**Calculated density and Poisson's ratio for crystals that contain gold**

The table lists density and Poisson's ratio for 13 crystals that contain gold, calculated with r2SCAN in the unnamed code.

\begin{tabular}{lrr}
\hline
crystal & density (g/cm³) & Poisson's ratio \\
\hline
AgAu3 (Cu3Au type) & 16.66 & 0.42 \\
ZnAu (CsCl type) & 13.95 & 0.42 \\
ThAu (Cmcm) & 13.65 & 0.39 \\
Ag3Au (Cu3Au type) & 12.49 & 0.38 \\
Ni2AuSn (Heusler) & 12.47 & 0.42 \\
MgAu (CsCl type) & 10.51 & 0.34 \\
Ga2Au (CdI2 type) & 10.39 & 0.37 \\
AlGaAu2O4 (R-3m) & 9.95 & 0.34 \\
Al2CoAu (Heusler) & 9.45 & 0.42 \\
Sc2Au2GeSn (P-4m2) & 8.74 & 0.30 \\
ScAuGe (half-Heusler) & 8.62 & 0.31 \\
Ti3Au (Cu3Au type) & 8.49 & 0.42 \\
InAuSb2 (P-4m2) & 7.19 & 0.43 \\
\hline
\end{tabular}

Of the crystals listed, InAuSb2 has the highest Poisson's ratio (0.43) and Sc2Au2GeSn the lowest Poisson's ratio (0.30). In this set, the density does not follow the Poisson's ratio in any clear way.